Calculations with PBEsol in SIESTA give the density, lattice parameter c and volume per atom of 9 crystals of space group P2/m that contain gold. The table collects the results.

```
crystal	density (g/cm³)	c (Å)	volume per atom (Å³)
In6Co2CuAu3	10.133	5.5188	19.95
In6CoCu2Au3	10.044	5.5343	20.20
CuAu3Si4	9.445	6.5634	16.85
Ni2CuAuSn4	9.621	7.0409	18.40
AgAu5	17.823	7.0538	16.97
CuAu3Sn4	10.833	7.3572	21.64
In4CuAu3	11.004	7.4868	21.01
InAu2PdSn4	9.648	7.8119	23.45
CuAu3Bi4	12.777	7.8606	24.21
```

A trend is visible. Crystals with a larger lattice parameter c mostly show a larger volume per atom. Compare AgAu5 and In6CoCu2Au3. The lattice parameter c of AgAu5 is larger, at 7.0538 Å against 5.5343 Å. Yet its volume per atom is smaller: 16.97 Å³ against 20.20 Å³. At the top of the range lies CuAu3Bi4, with a volume per atom of 24.21 Å³. At the bottom lies CuAu3Si4, with 16.85 Å³.